Table of maximum shift of a host atom and defect formation energy, point defects in crystals that contain bismuth

Calculated values of maximum shift of a host atom and defect formation energy for 10 point defects in crystals that contain bismuth follow. Method: SevenNet-l3i5. Program: SevenNet 0.13.0.

```
crystal,crystal structure,defect,max. shift of a host atom (Å),defect formation energy (eV)
BiSbO4,C2/c,"Sb-on-Bi antisite, cell of 36 atoms",0.08,-0.1
Bi2Te2Se,–,"Bi-on-Te antisite, sheet, cell of 35 atoms",0.09,0.8
CsBi2,cubic Laves,"Bi vacancy, cell of 23 atoms",0.18,-0.1
AlGa2InBiSbAs2,Pm,"Li interstitial, cell of 33 atoms",0.20,-0.5
Ga2InBi3,P3m1,"Bi vacancy (next to 1 Ga and 3 In), cell of 23 atoms",0.23,1.2
KBiS2,R-3m,"Bi-on-K antisite, cell of 28 atoms",0.26,2.7
BiSbAs2O10,P-1,"O vacancy (site 3 of 5), cell of 27 atoms",0.34,0.2
B3BiO6,C2,"F interstitial, cell of 31 atoms",0.43,-1.1
InBiO3,R32,"O interstitial, cell of 31 atoms",1.40,0.7
Ti4Bi2O11,C2/m,"Ti interstitial, cell of 35 atoms",2.34,-0.4
```

No clear relation between the defect formation energy and the maximum shift of a host atom is seen in this table. Of the listed crystals, 5 contain oxygen. Their mean maximum shift of a host atom is 0.92 Å, against 0.19 Å for the remainder. The Sb-on-Bi antisite in BiSbO4 sits at the bottom in maximum shift of a host atom with 0.08 Å. The Ti interstitial in Ti4Bi2O11 sits at the top with 2.34 Å.

The defects considered are neutral, and atoms are exchanged with the pure elements.